The Young's modulus, volume per atom and bulk modulus of 9 crystals of four elements were calculated with PET-OMat-S. The program was UPET. The results are in the table. The mean atomic mass was worked out from the formula. It is not a result of the calculations.

| crystal | structure | Young's modulus (GPa) | mean atomic mass (u) | volume per atom (Å³) | bulk modulus (GPa) |
|---|---|---|---|---|---|
| MgHg3SeS3 | R3m | 43.68 | 100.15 | 26.86 | 47.7 |
| Si4Ge6SnPb | C2 | 88.36 | 72.84 | 24.92 | 57.0 |
| AlGa2SbP2 | I-4m2 | 93.97 | 58.36 | 23.65 | 64.2 |
| Ta3NbN4O4 | Cm | 184.26 | 62.98 | 13.81 | 220.6 |
| MnFe4Co2Pt | P4/mmm | 191.02 | 73.91 | 12.17 | 193.7 |
| Zr4Co4Sb3P | P-43m | 202.20 | 83.07 | 18.04 | 127.0 |
| CrNiPdPt | Cmmm | 219.86 | 103.05 | 13.43 | 174.1 |
| ScGaInN3 | C2/m | 225.95 | 45.25 | 11.48 | 177.6 |
| Ta7NbC2N2 | Pm | 274.38 | 117.63 | 13.78 | 242.8 |

Crystals with a higher Young's modulus mostly have a smaller volume per atom. The trend fails for Ta7NbC2N2 and MnFe4Co2Pt. Their Young's modulus values are 274.38 GPa and 191.02 GPa. Their volume per atom values are 13.78 Å³ and 12.17 Å³. The volume per atom of Ta7NbC2N2 is larger, although its Young's modulus is higher. Ta7NbC2N2 has the highest Young's modulus in the table, 274.38 GPa. The lowest Young's modulus belongs to MgHg3SeS3, with 43.68 GPa.